Below are the electron affinity and band gap of 9 films that contain oxygen. Each value was computed with LDA in SIESTA 5.4.2. Before these calculations, the structures had been relaxed with a different method, HSE06.

```
crystal,crystal structure,film,electron affinity (eV),band gap (eV)
ZrGeO4(101),I4_1/a,4.4 Å,4.02,3.09
SrCa4O5(010),C2/m,6.8 Å,0.83,2.53
TaNO(110),P2_1/c,10.5 Å,3.81,1.71
CuScO2(11-20),R-3m,6.4 Å,2.31,2.56
BaMoO4(001),I4_1/a,12.6 Å,2.90,3.96
HfO2(101),P4_2/nmc,14.6 Å,3.03,4.00
SrO2(100),Cmcm,12.9 Å,1.27,2.65
ScHfTaO6(100),P4_2nm,7.2 Å,4.55,3.28
ZnGeO3(10-11),R-3,8.2 Å,5.37,1.82
```

The band gap is largest for HfO2(101) (4.00 eV) and smallest for TaNO(110) (1.71 eV). In this set of crystals, electron affinity and band gap appear to be unrelated.